Calculated formation energy, effective electron mass and mean nearest-neighbour distance for crystals that contain carbon

This table covers 11 crystals that contain carbon. It gives their formation energy, effective electron mass and mean nearest-neighbour distance, calculated with r2SCAN. The program was VASP.

| crystal | formation energy (eV/atom) | electron mass (mₑ) | mean nearest-neighbour distance (Å) |
|---|---|---|---|
| Si9C (I-4) | 0.054 | 0.3 | 2.1341 |
| SiGe7Sn2C10 (C2) | 0.371 | 0.3 | 1.9832 |
| CsCdCO3F (P-6m2) | −1.852 | 0.4 | 1.8447 |
| Si5GeC6 (P3m1) | −0.238 | 0.4 | 1.8916 |
| CdCS3 (R-3c) | −0.089 | 0.5 | 1.9043 |
| Si3CN4 (Pm) | −0.516 | 0.5 | 1.6351 |
| Ag2CO3 (P2_1/m) | −0.874 | 0.7 | 1.5994 |
| NaLi3C2O6 (C2/m) | −1.903 | 0.8 | 1.5540 |
| TiSiC2 (Pmc2_1) | −0.280 | 1.0 | 1.9093 |
| CaZnC2O6 (R-3) | −2.029 | 1.0 | 1.4798 |
| Sc2H2C (I-4m2) | −0.369 | 1.9 | 2.0304 |

- As a rule, the formation energy is higher where the mean nearest-neighbour distance is larger. The rule is not strict.
- Compare Sc2H2C and CdCS3. The mean nearest-neighbour distance of Sc2H2C is larger: 2.0304 Å against 1.9043 Å. But its formation energy is lower: −0.369 eV/atom against −0.089 eV/atom.
- For the 4 crystals that contain oxygen, the formation energy averages −1.665 eV/atom. The remaining crystals average −0.152 eV/atom.